Crystals of space group I4_1/amd: density and volume per atom

The values in the following table are the density and volume per atom of 7 crystals of space group I4_1/amd. I obtained them from PBE calculations carried out in the unnamed plane-wave code. Unlike the other columns, the mean atomic mass comes from the formula and not from any calculation.

| crystal | mean atomic mass (u) | density (g/cm³) | volume per atom (Å³) |
|---|---|---|---|
| KC4 | 17 | 1.7 | 17.24 |
| Ta | 181 | 15.3 | 19.68 |
| Ta2Br | 147 | 11.6 | 21.06 |
| PbF2 | 82 | 5.6 | 24.25 |
| Sc | 45 | 3.0 | 24.76 |
| In2P | 87 | 5.5 | 26.09 |
| Ba2Na | 99 | 2.8 | 58.01 |

The density ranges from 1.7 g/cm³ for KC4 to 15.3 g/cm³ for Ta. On the whole, the mean atomic mass is higher where the density is higher. PbF2 has a higher density than Ba2Na (5.6 g/cm³ against 2.8 g/cm³), yet its mean atomic mass is lower: 82 u against 99 u. Density is mean atomic mass over volume per atom. The volume per atom of Ba2Na is 58.01 Å³, that of PbF2 is 24.25 Å³, and this difference more than makes up for the heavier atoms of Ba2Na.

PBE usually gives volumes slightly larger than measured, and so densities slightly too low.